# Density, elastic constant C33, Poisson's ratio and elastic constant C12 across crystals that contain cadmium

Below are 15 crystals that contain cadmium. For each one, the table shows the density, elastic constant C33, Poisson's ratio and elastic constant C12 that come out of our PET-OMAD-S calculations in UPET 0.3.1.

```
crystal,structure,density (g/cm³),C33 (GPa),Poisson's ratio,C12 (GPa)
Cd3Pd2,P-3m1,9.52,198.9,0.3854,97
Al2CdPt,P-3m1,7.30,209.1,0.3331,4
Cd2TeS,R-3m,6.87,91.0,0.3383,45
Cd2HgSe3,I-4m2,6.46,60.8,0.3703,32
ZnCd3Hg2Se5S,P3m1,6.35,94.2,0.3706,45
SrCd2Sb2,P-3m1,6.25,59.3,0.3259,29
Zn2CdTe3,P3m1,5.77,83.4,0.3107,31
Zn7CdTe8,R3m,5.74,87.7,0.3047,33
Cd5Te2Se2S,R3m,5.62,77.8,0.3563,36
CdGeAs2,I-42d,5.56,77.1,0.3058,48
Na2CdSnTe4,I-42m,5.51,51.5,0.3304,23
Zn2Cd2TeS3,P3m1,5.03,114.9,0.3532,44
Al2CdSe4,I-4,4.52,52.1,0.2650,23
Cd2SiSnP4,I-4,4.49,97.0,0.3037,58
CaMg10Cd,P6/mmm,2.15,65.6,0.2795,23
```

Poisson's ratio and density tend to move together here: a higher Poisson's ratio usually comes with a higher density. Take Zn2Cd2TeS3 and Zn2CdTe3. The Poisson's ratio of Zn2Cd2TeS3 is higher, 0.3532 against 0.3107, but its density, 5.03 g/cm³, is lower than that of Zn2CdTe3, 5.77 g/cm³. The density runs from 2.15 g/cm³ for CaMg10Cd up to 9.52 g/cm³ for Cd3Pd2.